The table lists the density and lattice parameter a of 16 crystals with the rock-salt structure, calculated with revPBE in the unnamed code. The mean atomic mass follows from the formula alone and does not come from the calculations.

```
crystal,density (g/cm³),a (Å),mean atomic mass (u)
LiCl,1.95,5.246,21.2
CaO,3.21,4.875,28.0
ScS,3.53,5.254,38.5
BaS,4.12,6.491,84.7
MnO,5.16,4.504,35.5
CuS,5.30,4.929,47.8
TlBr,5.63,6.949,142.1
FeO,5.83,4.341,35.9
AgBr,5.92,5.951,93.9
LaSe,6.24,6.145,108.9
NiO,6.41,4.261,37.3
PbS,7.13,6.061,119.6
PbTe,7.63,6.631,167.4
CdO,7.68,4.808,64.2
PbSe,7.70,6.274,143.1
TaC,14.16,4.489,96.5
```

- The density is highest for TaC and lowest for LiCl.
- In most cases, the crystals with the higher density also have the higher mean atomic mass.
- CdO and TlBr run against this tendency. CdO has the higher density of the two (7.68 g/cm³ against 5.63 g/cm³), yet its mean atomic mass is lower (64.2 u against 142.1 u).
- TlBr is less dense than CdO despite heavier atoms. Its volume per atom is 42.0 Å³, whereas that of CdO is 13.9 Å³. Density is the ratio of mean atomic mass to volume per atom. The larger volume of TlBr therefore explains its lower density.
- The series PbS 7.13 g/cm³, PbSe 7.70 g/cm³, PbTe 7.63 g/cm³ replaces one element by the next one down its group. The density does not follow this order in a single direction.
- With density values of 7.68 g/cm³ and 7.70 g/cm³, CdO and PbSe are close in density. Their mean atomic mass values, 64.2 u and 143.1 u, are clearly apart.